Crystals that contain zinc compared by band gaps

The table lists the band gaps of 10 crystals that contain zinc, calculated with LDA in GPAW 26.7.0. Before these calculations, the crystal structures were relaxed with r2SCAN. The mean atomic mass column is taken from the formulas rather than computed.

```
crystal             band gap (eV)  mean atomic mass (u)
ZnSe (NiAs type)            0.000                    72
ZnGa2GeO6 (P-6m2)           0.000                    37
Zn3Te2Se (P3m1)             0.354                    88
CaZn2P2 (P-3m1)             0.712                    47
Zn2CdHg2PbS6 (P1)           0.778                    87
Mg3Zn2Pb3S8 (C2/m)          0.825                    68
Y4MgZnS8 (F-43m)            0.971                    50
MgZnTe2 (P3m1)              1.119                    86
Zn2SeS (Cm)                 1.363                    60
MgZn2CdS4 (Cm)              1.740                    49
```

Here the mean atomic mass does not follow the band gap in any obvious way. With LDA, calculated band gaps tend to fall below the measured values. These results say nothing about whether each crystal can be made, and some are known only on paper.